Minimum direct gaps for a set of crystals that contain platinum

The minimum direct gaps of 8 crystals that contain platinum were computed with GPAW, using PBE0@PBE, and are shown in the following table. We took the crystal structures from an earlier relaxation with PBEsol. Mind that the mean atomic mass is not calculated here. It is fixed by the chemical formula.

```
crystal    structure  mean atomic mass (u)  minimum direct gap (eV)
CdPtF6           R-3                  52.7                     5.14
Na2PtCl6       Fm-3m                  50.4                     3.68
Cs2PtBr6       Fm-3m                 104.5                     3.08
Ta2Pt3Se8       Pbam                 121.5                     1.93
HgPtF6          R-3m                  63.7                     4.33
InAgPt3O8        R3m                  72.0                     3.19
AlAgPt3O8        R3m                  65.2                     3.53
Mg2Pt3O8        R-3m                  58.6                     4.20
```

On the whole, a larger minimum direct gap goes together with a lower mean atomic mass in this table. Compare HgPtF6 with Na2PtCl6. The minimum direct gap of HgPtF6 is larger (4.33 eV against 3.68 eV), while its mean atomic mass is higher (63.7 u against 50.4 u), contrary to the tendency.